The distance to the site's neighbours and gap between filled and empty levels in the following table were computed in the unnamed plane-wave code with r2SCAN, for 9 selenium-doped crystals that contain sulfur.

```
crystal,crystal structure,defect,mean distance to neighbours (Å),gap between filled and empty levels (eV)
GeS2,Fdd2,"Se-doped, cell of 36 atoms",2.356,2.721
ZnS,P6_3mc,"Se-doped, cell of 48 atoms",2.418,2.644
WMoS4,–,"Se-doped, sheet, cell of 36 atoms",2.535,1.757
SbS2,–,"Se-doped, sheet, cell of 30 atoms",2.549,1.672
CdAg2SiS4,Pmn2_1,"Se-doped, cell of 32 atoms",2.267,1.429
SnS2,Fd-3m,"Se-doped, cell of 24 atoms",2.546,1.214
PbS,rock salt,"Se-doped, cell of 32 atoms",3.039,0.671
ZnAg2SnS4,I-42m,"Se-doped, cell of 32 atoms",2.589,0.601
Cu2ZnSnS4,I-42m,"Se-doped, cell of 32 atoms",2.679,0.417
```

The gap between filled and empty levels ranges from 0.417 eV for Se-doped Cu2ZnSnS4 to 2.721 eV for Se-doped GeS2. The gap between filled and empty levels and the distance to the site's neighbours mostly move in opposite directions here: when the gap between filled and empty levels is larger, the distance to the site's neighbours tends to be smaller. Se-doped ZnS and Se-doped CdAg2SiS4 go against this. The gap between filled and empty levels of Se-doped ZnS is larger (2.644 eV against 1.429 eV), but its distance to the site's neighbours is larger than that of Se-doped CdAg2SiS4 (2.418 Å against 2.267 Å). If you separate the 3 crystals that contain tin from the others, the mean gap between filled and empty levels comes to 0.744 eV for them and 1.816 eV for the rest.